### Calculated volume per atom and Poisson's ratio of crystals of three elements

We report here the volume per atom and Poisson's ratio of 14 crystals of three elements, as calculated at the PET-OMat-S level in UPET.

| crystal | structure | volume per atom (Å³) | Poisson's ratio |
|---|---|---|---|
| Al2InP3 | Cmc2_1 | 22.5 | 0.2660 |
| MnPtSb | P-43m | 20.7 | 0.3837 |
| Al2PtRh | C2/m | 14.7 | 0.3478 |
| HfTiN | Pmn2_1 | 14.0 | 0.2568 |
| HfCrN2 | Pmm2 | 10.0 | 0.2213 |
| MgCoF4 | Cmmm | 11.7 | 0.3309 |
| Al2AsP | P4/mmm | 17.5 | 0.2960 |
| Ti2CuRu | P4mm | 14.6 | 0.3230 |
| MgCdS2 | P-4m2 | 24.6 | 0.3460 |
| HfNbN2 | P-3m1 | 11.3 | 0.2745 |
| Zr5HfN6 | Pmmm | 12.1 | 0.2712 |
| Si2GeSn5 | I-42m | 30.5 | 0.2330 |
| NiPtRu2 | P3m1 | 13.6 | 0.3269 |
| Fe2Co3Pd3 | P4mm | 12.9 | 0.2734 |

We find no evident correlation between the Poisson's ratio and the volume per atom across these crystals. Crystals that contain platinum, of which there are 3, show a mean Poisson's ratio of 0.3528, against 0.2811 for the rest of the table. MnPtSb shows the highest Poisson's ratio (0.3837) and HfCrN2 the lowest (0.2213).